# Longitudinal speed of sound, transverse speed of sound and density of crystals that contain manganese

The table gives calculated values of the longitudinal speed of sound, transverse speed of sound and density for 9 crystals that contain manganese. The calculations were done in UPET with PET-OMat-S. The mean atomic mass in the table is not a result of the calculations. It follows directly from the formula of each crystal.

```
crystal       structure  mean atomic mass (u)  longitudinal speed of sound (km/s)  transverse speed of sound (km/s)  density (g/cm³)
MnFe2CoNi8         Pmm2                 57.93                                 5.8                               3.3            8.670
Mn3Ge             Pm-3n                 59.36                                 5.7                               3.2            8.409
Mn2Fe5Co           C2/m                 56.00                                 5.6                               3.2            8.242
MnFe2Co2           C2/m                 56.90                                 5.5                               3.2            8.182
Mg2TiMnPt2O8       C2/m                 47.83                                 5.2                               2.5            6.319
Mn3ZnF8           P-42m                 31.85                                 5.1                               2.2            4.356
MnZnGe           P4/nmm                 64.32                                 4.9                               2.7            7.196
MnFeCo2Ni2         P4mm                 57.67                                 4.6                               2.8            8.655
MnPd7              Cmmm                 99.98                                 4.2                               2.1           10.953
```

MnFe2CoNi8 has the highest longitudinal speed of sound in the table (5.8 km/s), while the lowest longitudinal speed of sound belongs to MnPd7 (4.2 km/s). The transverse speed of sound and the longitudinal speed of sound seem to follow each other: in most cases, a crystal with a higher transverse speed of sound also has a higher longitudinal speed of sound. MnFeCo2Ni2 departs from this tendency: its transverse speed of sound is higher than that of Mg2TiMnPt2O8 (2.8 km/s against 2.5 km/s), yet its longitudinal speed of sound is lower (4.6 km/s against 5.2 km/s).